How crystals that contain sulfur compare: band gaps

Here are 8 crystals that contain sulfur with their band gaps. None of these numbers were measured. They come from HSE06 calculations run in VASP. The atom positions and cell shapes come from an earlier relaxation with PBEsol. The mean atomic mass is bookkeeping. It follows from the formula of each crystal.

```
crystal,structure,mean atomic mass (u),band gap (eV)
Pb2SeS,Pmm2,131.36,0.57
Zn2Hg2Te2SeS,P3m1,112.27,0.61
Ge3Te2S,Cm,84.19,0.72
KAgSb2S4,C2,64.84,1.39
ZnS,NiAs type,48.72,1.48
Zn3Hg2SeS4,Imm2,80.45,1.56
Mg5TeS4,R3m,37.74,2.04
CdS,zinc blende,72.23,2.21
```

Crystals with a larger band gap mostly have a lower mean atomic mass. The rule is not strict, though. The tendency does not hold for Zn3Hg2SeS4 and KAgSb2S4. With 1.56 eV against 1.39 eV, Zn3Hg2SeS4 has the larger band gap, but with 80.45 u against 64.84 u, its mean atomic mass is higher. The band gap ranges from 0.57 eV for Pb2SeS up to 2.21 eV for CdS. The 3 crystals that contain selenium have a mean band gap of 0.91 eV. The others average 1.57 eV.